Here we turn to 8 films that contain tin. Their density of states near the Fermi level and work function, as calculated with LDA in CP2K, are listed in the table that follows. The starting point for these calculations was a set of structures already relaxed with PBEsol.

```
crystal          crystal structure    film  DOS within 0.2 eV of the Fermi level (states/eV per atom)  work function (eV)
SnC(11-20)                    P3m1   7.1 Å                                                      0.162                4.52
Tl2SnPbTe4(100)               C2/m  14.8 Å                                                      0.365                4.38
CuSn(10-10)              NiAs type   3.6 Å                                                      0.519                4.60
Ti2Sn(11-20)              P6_3/mmc   7.0 Å                                                      1.319                4.53
Na6ZnSn2(010)                 C2/m   5.4 Å                                                      0.162                2.50
Ni3Sn2(100)                   Pnma  14.1 Å                                                      0.715                4.70
FeSn(10-10)                 P6/mmm   7.5 Å                                                      0.921                4.54
CuSn4(110)                    Ccce  11.1 Å                                                      0.456                4.46
```

Of the crystals in the table, Ni3Sn2(100) has the largest work function, 4.70 eV, and Na6ZnSn2(010) the smallest, 2.50 eV. We can see a general tendency here: where the work function is larger, the density of states near the Fermi level is mostly higher as well. The tendency does not hold for CuSn(10-10) and Ti2Sn(11-20). With a larger work function (4.60 eV against 4.53 eV), CuSn(10-10) still has a lower density of states near the Fermi level (0.519 states/eV per atom against 1.319 states/eV per atom). Although the work function of Ti2Sn(11-20), 4.53 eV, is close to that of CuSn4(110), 4.46 eV, the density of states near the Fermi level of the two is clearly different: 1.319 states/eV per atom against 0.456 states/eV per atom.